Films with (111) faces: calculated density of states near the Fermi level and surface energy

Calculations with PBEsol in VASP 6.6.1 supplied the density of states near the Fermi level and surface energy shown here for 11 films with (111) faces.

```
crystal       crystal structure    film  DOS within 0.2 eV of the Fermi level (states/eV per atom)  surface energy (J/m²)
Rb2WCl6(111)              Fm-3m  22.7 Å                                                        1.2                    0.1
Ir3Mo(111)           Cu3Au type   8.9 Å                                                        0.7                    2.6
Sn(111)                     fcc  16.4 Å                                                        0.6                    0.4
Ag(111)                     fcc   7.0 Å                                                        0.3                    1.0
Ta(111)                     bcc   7.6 Å                                                        1.2                    3.0
In2Au(111)         antifluorite  11.3 Å                                                        0.5                    0.7
SrBi3(111)           Cu3Au type   5.8 Å                                                        0.6                    0.5
Ga2Au(111)         antifluorite  10.5 Å                                                        0.4                    0.8
NiSi2(111)             fluorite   6.2 Å                                                        0.4                    1.3
CoCu2(111)             fluorite   9.4 Å                                                        1.6                    1.2
Co(111)                     fcc  22.0 Å                                                        1.1                    2.5
```

In this set, knowing the surface energy of a crystal says little about its density of states near the Fermi level. Values of density of states near the Fermi level range from 0.3 states/eV per atom for Ag(111) up to 1.6 states/eV per atom for CoCu2(111).